# Crystals of four elements, computed minimum optical phonon frequency, Poisson's ratio and Debye temperature

For 6 crystals of four elements, the minimum optical phonon frequency, Poisson's ratio and Debye temperature were calculated with MACE-MPA-0+D3(BJ) using MACE. The results are collected in the following table.

```
crystal           min. optical phonon at Γ (cm⁻¹)  Poisson's ratio  elastic Debye temperature (K)
Y2Sc3AlN6 (Cm)                              126.9            0.206                         710.01
NaTaSO2 (P4/mmm)                            -93.3            0.264                         495.08
Mg2Pb3SeS4 (R3m)                             37.1            0.293                         250.03
HfZnAl2N4 (Pm)                              108.1            0.300                         523.10
ScZnAlO4 (Imma)                             124.9            0.305                         644.44
La2MnCdO6 (R-3)                              82.2            0.423                         261.83
```

The minimum optical phonon frequency ranges from -93.3 cm⁻¹ for NaTaSO2 to 126.9 cm⁻¹ for Y2Sc3AlN6. In most cases, a crystal with a higher minimum optical phonon frequency also has a higher Debye temperature. Comparing Mg2Pb3SeS4 with NaTaSO2 gives a counterexample. The minimum optical phonon frequency is higher for Mg2Pb3SeS4 (37.1 cm⁻¹ against -93.3 cm⁻¹), while the Debye temperature is lower (250.03 K against 495.08 K). The mean minimum optical phonon frequency is 120.0 cm⁻¹ among the 3 crystals that contain aluminium and 8.7 cm⁻¹ among those that do not. For clarity: imaginary phonon frequencies are recorded in the table as negative numbers. A structure with such frequencies is not stable in the form considered.